Listed below are 14 crystals that contain zinc with their Young's modulus, bulk modulus, density and elastic constant C13. All values were computed with MACE-MPA-0 using MACE.

```
crystal	Young's modulus (GPa)	bulk modulus (GPa)	density (g/cm³)	C13 (GPa)
Sc2Zn4FeGe2 (I4/mmm)	107	92	5.856	71.2
MgZnPb2Sb4 (I-4)	25	41	5.902	37.8
Zn5TeSe2S2 (R3m)	62	54	4.792	32.0
ZnCS3 (R-3c)	48	60	3.260	41.6
Zn3Te2S (I-4m2)	55	48	5.037	39.8
ZnPbBi2O6 (R3)	58	79	8.898	39.8
ZnBeS2 (P-6m2)	77	70	3.233	49.3
Zn3Au (P-6m2)	61	78	10.291	69.7
ZnAlPt6 (P4/mmm)	198	215	17.335	185.6
Zn2In2O5 (P6_3/mmc)	119	136	6.012	82.5
Li2ZnSeO (P4/mmm)	104	70	4.386	55.7
Mn3Zn2Cr3C2 (P4mm)	209	149	6.824	91.0
Zn2Hg2SeS3 (P3m1)	53	54	6.003	35.5
Mg5ZnO6 (P4/mmm)	252	152	4.017	100.4
```

Crystals with a higher bulk modulus tend to have a higher elastic constant C13 as well. Compare ZnPbBi2O6 and ZnBeS2. The bulk modulus is higher for ZnPbBi2O6 (79 GPa) than for ZnBeS2 (70 GPa), while the elastic constant C13 is lower for ZnPbBi2O6 (39.8 GPa) than for ZnBeS2 (49.3 GPa). The highest bulk modulus in the table belongs to ZnAlPt6 (215 GPa), the lowest to MgZnPb2Sb4 (41 GPa).